For this comparison I took 15 films with (110) faces and calculated their density of states near the Fermi level, work function and maximum atomic spin moment with LDA, using SIESTA. All structures were first relaxed with PBEsol, and the calculations start from those.

```
crystal                crystal structure                    film  DOS within 0.2 eV of the Fermi level (states/eV per atom)  work function (eV)  max. spin moment of an atom (μB)
TiCo2Sn(110)                     Heusler                   6.4 Å                                                      0.718                 4.3                               0.0
Ni(110)                              fcc                   3.7 Å                                                      2.084                 4.4                               0.8
Al2CoRu(110)                      P4/mmm                   4.1 Å                                                      1.416                 4.7                               0.8
Al13Co6Ni3Ag2Ir6(110)                  –  8 Å, Ag at the surface                                                      0.620                 4.5                               1.0
AlFe3(110)                         Fm-3m                   6.0 Å                                                      1.045                 4.8                               2.4
Fe3NiB2(110)                        Fmm2                   5.4 Å                                                      0.823                 4.6                               2.7
HfTiCrN3(110)                       I4mm                   6.5 Å                                                      0.284                 3.1                               2.7
FeNi2(110)                          Pmmm                   8.1 Å                                                      1.061                 5.0                               2.9
TiMnGa2(110)                        Pmmm                   6.6 Å                                                      0.854                 4.5                               2.9
FeCo2Ni(110)                      P4/mmm                   3.5 Å                                                      1.494                 4.7                               2.9
FeNi(110)                         P4/mmm                  10.5 Å                                                      0.904                 4.5                               3.0
Mn2ZnAl(110)                      P4/mmm                   5.7 Å                                                      0.847                 4.2                               3.1
MnFeNi2(110)                        Pmmm                   8.0 Å                                                      1.364                 4.8                               3.5
MnZn2Au(110)                      P4/mmm                   3.9 Å                                                      0.648                 4.6                               3.7
MnNiSb(110)                 half-Heusler                  10.3 Å                                                      0.369                 4.5                               4.0
```

There is no obvious pattern connecting the maximum atomic spin moment with the density of states near the Fermi level in this set.